# Computed minimum direct gap, density, formation energy and mean nearest-neighbour distance for crystals that contain cobalt

This entry records the minimum direct gap, density, formation energy and mean nearest-neighbour distance of 9 crystals that contain cobalt. The values came from PBEsol calculations run in the unnamed code.

```
crystal,structure,minimum direct gap (eV),density (g/cm³),formation energy (eV/atom),mean nearest-neighbour distance (Å)
ZrTiCo2Bi2,P-4m2,1.0,10.11,-0.4109,2.61
MgCoGeO4,Imma,0.8,5.08,-1.7265,1.93
Co3O4,Fd-3m,0.2,6.31,-1.0635,1.90
CoF2,P4_2/mnm,0.3,4.72,-1.6206,1.99
Na2GaCoO4,C2/m,1.1,5.07,-1.6144,2.04
NaCoO2,R-3m,0.9,5.11,-1.3673,2.02
LiAlCo4Se8,F-43m,0.4,5.88,-0.4924,2.37
Zr2CoAuSn2,R3m,1.0,9.23,-0.6643,2.61
Hf2CoCuGe2,R3m,1.0,10.51,-0.5823,2.48
```

Crystals with a larger minimum direct gap mostly had a larger mean nearest-neighbour distance as well. Against this tendency, the mean nearest-neighbour distance of Na2GaCoO4 (2.04 Å) was smaller than that of ZrTiCo2Bi2 (2.61 Å), even though Na2GaCoO4 had the larger minimum direct gap (1.1 eV against 1.0 eV). Another exception was found for NaCoO2 and LiAlCo4Se8. NaCoO2 showed a larger minimum direct gap than LiAlCo4Se8, 0.9 eV against 0.4 eV, while its mean nearest-neighbour distance was smaller, 2.02 Å against 2.37 Å. The minimum direct gap was largest for Na2GaCoO4 (1.1 eV) and smallest for Co3O4 (0.2 eV).